## Results for crystals of space group P4/mmm: Young's modulus and basal-plane product of resistivity and mean free path

We calculate Young's modulus and basal-plane product of resistivity and mean free path for 6 crystals of space group P4/mmm with PBEsol, using VASP, and list them below.

| crystal | Young's modulus (GPa) | basal-plane product of resistivity and mean free path (×10⁻¹⁶ Ω m²) |
|---|---|---|
| NbV | 73.5 | 4.229 |
| NiAgRu2 | 231.5 | 4.767 |
| Al2RhMo | 253.9 | 9.310 |
| TiTaAl2 | 188.0 | 9.684 |
| CaPb | 50.8 | 11.067 |
| NbAl3Ni2 | 217.7 | 12.169 |

Sorted by Young's modulus, the crystals show no clear pattern in basal-plane product of resistivity and mean free path. Of the crystals listed, 3 contain aluminium. Their mean Young's modulus is 219.9 GPa, that of the others 118.6 GPa.